Outward shift of the neighbours, maximum shift of a host atom and density of states near the Fermi level for a set of molybdenum vacancies

This table lists the outward shift of the neighbours, maximum shift of a host atom and density of states near the Fermi level of 9 molybdenum vacancies. All values were calculated with r2SCAN in the unnamed plane-wave code.

| crystal | crystal structure | defect | mean outward shift of neighbours (Å) | max. shift of a host atom (Å) | DOS within 0.4 eV of the Fermi level (states/eV per atom) |
|---|---|---|---|---|---|
| WMo3N4 | P-3m1 | Mo vacancy (site 2 of 2), cell of 31 atoms | 0.00 | 0.1 | 0.36 |
| WMo | C2/m | Mo vacancy (next to 4 Mo and 4 W), cell of 23 atoms | -0.01 | 0.0 | 0.54 |
| TaMoN2 | P-3m1 | Mo vacancy (site 1 of 2), cell of 31 atoms | 0.02 | 0.2 | 0.31 |
| ZrMo2 | I4_1/amd | Mo vacancy, −0.8% biaxial strain in the (001) plane, cell of 23 atoms | -0.09 | 0.1 | 0.79 |
| V3Mo5 | Im-3m | Mo vacancy (next to 2 Mo and 6 V), cell of 31 atoms | -0.03 | 0.1 | 0.77 |
| TiMo2SiC4 | P3m1 | Mo vacancy (site 3 of 4), cell of 47 atoms | 0.25 | 0.3 | 0.33 |
| MoN | P6_3/mmc | Mo vacancy (site 1 of 2), cell of 31 atoms | 0.05 | 0.2 | 0.36 |
| Mo3B2 | P4/mbm | Mo vacancy (6-fold site), cell of 29 atoms | -0.03 | 0.1 | 0.47 |
| Ru3Mo | P6_3/mmc | Mo vacancy, cell of 23 atoms | -0.04 | 0.1 | 0.97 |

The Mo vacancy in TiMo2SiC4 has the largest outward shift of the neighbours in the table, at 0.25 Å. The smallest outward shift of the neighbours belongs to the Mo vacancy in ZrMo2, at -0.09 Å. As a rule, the density of states near the Fermi level is lower where the outward shift of the neighbours is larger. This is a tendency, not a strict law. The Mo vacancy in WMo and the Mo vacancy in Mo3B2 are an example where the tendency fails: the outward shift of the neighbours of the Mo vacancy in WMo is larger (-0.01 Å against -0.03 Å), and still its density of states near the Fermi level, 0.54 states/eV per atom, is higher than the 0.47 states/eV per atom found for the Mo vacancy in Mo3B2.